**Calculated values of mean nearest-neighbour distance and band gap for films with (001) faces that contain oxygen**

Using VASP with PBEsol, I obtained the mean nearest-neighbour distance and band gap of 9 films with (001) faces that contain oxygen, listed in the table below.

```json
[
  {"crystal": "NaLaO2(001)", "crystal structure": "I4_1/amd", "film": "5.7 Å", "mean nearest-neighbour distance (Å)": 2.344, "band gap (eV)": 2.110},
  {"crystal": "MnO(001)", "crystal structure": "rock salt", "film": "4.3 Å", "mean nearest-neighbour distance (Å)": 2.171, "band gap (eV)": 0.000},
  {"crystal": "MgMnFeO3(001)", "crystal structure": "–", "film": "13 Å, Mn at the surface", "mean nearest-neighbour distance (Å)": 2.084, "band gap (eV)": 0.000},
  {"crystal": "SrNiO2(001)", "crystal structure": "Cmcm", "film": "5.6 Å", "mean nearest-neighbour distance (Å)": 2.010, "band gap (eV)": 0.000},
  {"crystal": "SnO2(001)", "crystal structure": "rutile", "film": "8.0 Å", "mean nearest-neighbour distance (Å)": 2.009, "band gap (eV)": 0.543},
  {"crystal": "CsReO4(001)", "crystal structure": "I4_1/amd", "film": "14.7 Å", "mean nearest-neighbour distance (Å)": 1.965, "band gap (eV)": 4.039},
  {"crystal": "PbGeO3(001)", "crystal structure": "C2/m", "film": "6.7 Å", "mean nearest-neighbour distance (Å)": 1.954, "band gap (eV)": 1.896},
  {"crystal": "Zn2Te3O8(001)", "crystal structure": "C2/c", "film": "5.8 Å", "mean nearest-neighbour distance (Å)": 1.884, "band gap (eV)": 3.310},
  {"crystal": "CO2(001)", "crystal structure": "P4_12_12", "film": "4.2 Å", "mean nearest-neighbour distance (Å)": 1.291, "band gap (eV)": 5.305}
]
```

Of the crystals in the table, NaLaO2(001) has the largest mean nearest-neighbour distance (2.344 Å) and CO2(001) the smallest (1.291 Å). There is a general tendency for the band gap to be smaller when the mean nearest-neighbour distance is larger. This does not hold for NaLaO2(001) and SrNiO2(001). Although the mean nearest-neighbour distance of NaLaO2(001) is larger (2.344 Å compared with 2.010 Å), its band gap of 2.110 eV is larger than the 0.000 eV of SrNiO2(001). CsReO4(001) and PbGeO3(001) have nearly the same mean nearest-neighbour distance (1.965 Å and 1.954 Å), but clearly different band gaps (4.039 eV and 1.896 eV).